Calculated values (EAM, LAMMPS) of the Debye temperature, Poisson's ratio, elastic constant C33 and maximum zone-centre phonon frequency without LO shift for 18 crystals that contain tungsten follow.

```
crystal    structure  elastic Debye temperature (K)  Poisson's ratio  C33 (GPa)  max. phonon at Γ, no LO shift (cm⁻¹)
TaW7           P-4m2                         340.86            0.292     510.35                                 273.6
W6Mo             R-3                         387.32            0.282     509.98                                 243.6
TaW3        P4_2/mmc                         321.95            0.300     488.37                                 262.6
TaW6Mo          R-3m                         369.47            0.290     479.42                                 228.9
TaW3            R-3m                         347.64            0.297     470.90                                 225.5
W2Mo5           R-3m                         428.67            0.304     464.55                                 255.1
WMo6             R-3                         445.89            0.298     439.04                                 263.6
AgW3            R-3m                         340.02            0.312     435.59                                 227.6
W5Mo3            R32                         378.69            0.302     417.62                                 315.9
TaW2          I4/mmm                         334.13            0.301     400.79                                 183.3
Ta3WMo3          R3m                         341.43            0.314     372.00                                 227.9
Ti2TaW5       I4/mmm                         355.10            0.290     360.53                                 293.8
Ta5W4Mo       P4/mmm                         313.45            0.316     344.34                                 204.3
Ta3WMo2       P4/mmm                         320.74            0.320     325.74                                 210.5
TiTaW2        P4/mmm                         339.16            0.300     322.71                                 273.1
AgW4          I4/mmm                         336.88            0.309     276.68                                 199.1
Co3Pd3PtW      P-4m2                         267.72            0.400     270.78                                 243.3
Ta8W          I4/mmm                         266.92            0.337     268.38                                 159.8
```

Of all entries, TaW7 has the highest elastic constant C33, at 510.35 GPa, and Ta8W the lowest, at 268.38 GPa. Where the Poisson's ratio is higher, the elastic constant C33 is mostly lower. W2Mo5 goes against this: its Poisson's ratio is higher than that of Ti2TaW5 (0.304 against 0.290), yet its elastic constant C33 is higher (464.55 GPa against 360.53 GPa). The trend fails for AgW3 and TiTaW2 as well: although AgW3 has the higher Poisson's ratio of the two (0.312, compared with 0.300 for TiTaW2), its elastic constant C33 of 435.59 GPa is higher than the 322.71 GPa of TiTaW2. The Poisson's ratio hardly separates TaW7 (0.292) from Ti2TaW5 (0.290). Their elastic constant C33 does: 510.35 GPa against 360.53 GPa.